## A comparison of formation energy and volume per atom among crystals of three elements

The following table summarises calculated formation energy and volume per atom for 17 crystals of three elements, obtained with r2SCAN in GPAW. The column for the mean atomic mass requires no calculation, as its values are determined by the chemical formula alone.

```
crystal            formation energy (eV/atom)  mean atomic mass (u)  volume per atom (Å³)
ScAlN2 (P4/mmm)                       -1.6094                 24.99                  10.0
ZnCd2O3 (P-6m2)                       -1.2274                 56.37                  14.1
HfTaC2 (P4/mmm)                       -0.9506                 95.87                  11.8
TiTaC2 (P2/m)                         -0.9470                 63.21                  10.7
CaPd2As2 (I4/mmm)                     -0.7923                 80.55                  19.0
RbAuTe (P6_3/mmc)                     -0.7819                136.68                  33.9
Ti3MoSi4 (Pm)                         -0.6568                 43.99                  14.5
ZnCd5Te6 (P31m)                       -0.5595                116.09                  33.8
ZrAgGe2 (P4/nmm)                      -0.3971                 86.09                  18.0
AlGa2Co3 (I4/mmm)                     -0.2971                 57.20                  11.5
HfAu2Sn (Heusler)                     -0.2617                172.78                  19.8
Ga2SnTe (I-42d)                       -0.1996                 96.44                  29.8
TaVGe4 (Pmc2_1)                       -0.1246                 87.07                  16.1
Ge3SnTe4 (C2/m)                       -0.0569                105.88                  27.9
AlGa3H12 (R-3m)                        0.1853                 15.52                  12.2
Mg2CdH6 (Fm-3m)                        0.3863                 18.56                   9.3
GeSiC2 (Pmm2)                          0.7055                 31.18                  11.7
```

The mean atomic mass and the volume per atom broadly rise together. Where the mean atomic mass is higher, the volume per atom is usually larger too. A counterexample is provided by TiTaC2, whose mean atomic mass of 63.21 u is higher than the 15.52 u of AlGa3H12, while its volume per atom of 10.7 Å³ is smaller than that of AlGa3H12, which is 12.2 Å³. Another such case concerns HfTaC2 and CaPd2As2. Of the two, HfTaC2 has the higher mean atomic mass, 95.87 u as opposed to 80.55 u. Even so, its volume per atom is smaller, with 11.8 Å³ for HfTaC2 and 19.0 Å³ for CaPd2As2. Comparing HfTaC2 with Ga2SnTe is instructive here: their mean atomic mass differs only slightly, 95.87 u against 96.44 u, while their volume per atom is clearly different, 11.8 Å³ against 29.8 Å³.